This file holds maximum atomic spin moment and Poisson's ratio for 8 crystals of the CsCl type. The values come from PBEsol calculations run in Quantum ESPRESSO.

| crystal | max. spin moment of an atom (μB) | Poisson's ratio |
|---|---|---|
| AlCo | 0.0 | 0.25 |
| HfCu | 0.0 | 0.42 |
| ZrCu | 0.1 | 0.40 |
| AlFe | 0.7 | 0.26 |
| VFe | 1.0 | 0.38 |
| CrFe | 1.3 | 0.40 |
| FeCo | 2.8 | 0.30 |
| MnRh | 3.4 | 0.30 |

In this table, the Poisson's ratio says little about the maximum atomic spin moment.